Volume per atom and band gap of crystals that contain hydrogen

The volume per atom and band gap in this table were calculated for 8 crystals that contain hydrogen with PBE+D3(BJ). The calculations were run in the unnamed plane-wave code. The mean atomic mass follows from the formula, so it is not a calculated result.

| crystal | structure | mean atomic mass (u) | volume per atom (Å³) | band gap (eV) |
|---|---|---|---|---|
| H4C | I-43m | 3.21 | 9.9 | 7.8 |
| H3C2N | Cmc2_1 | 6.84 | 10.0 | 6.4 |
| H4C2O | P2_1/c | 6.29 | 9.1 | 5.5 |
| MgPH6NO5 | Pmn2_1 | 11.09 | 8.4 | 5.1 |
| MgH14C2S2N2O10 | P1 | 10.15 | 10.1 | 5.0 |
| H5C3 | P-1 | 5.13 | 7.9 | 4.6 |
| NaH | rock salt | 12.00 | 13.1 | 3.9 |
| BaAlSiH | P3m1 | 48.35 | 20.4 | 0.7 |

In general, the mean atomic mass tends to be higher where the volume per atom is larger, though not in every case. Not every pair follows the pattern. For H4C and MgPH6NO5, the volumes per atom are 9.9 Å³ and 8.4 Å³, so H4C has the larger volume per atom, yet the mean atomic masses are 3.21 u and 11.09 u, and the mean atomic mass of H4C is the lower one. The volume per atom ranges from 7.9 Å³ for H5C3 to 20.4 Å³ for BaAlSiH. Averaged over the 5 crystals that contain carbon, the volume per atom is 9.4 Å³, compared with 14.0 Å³ for the rest.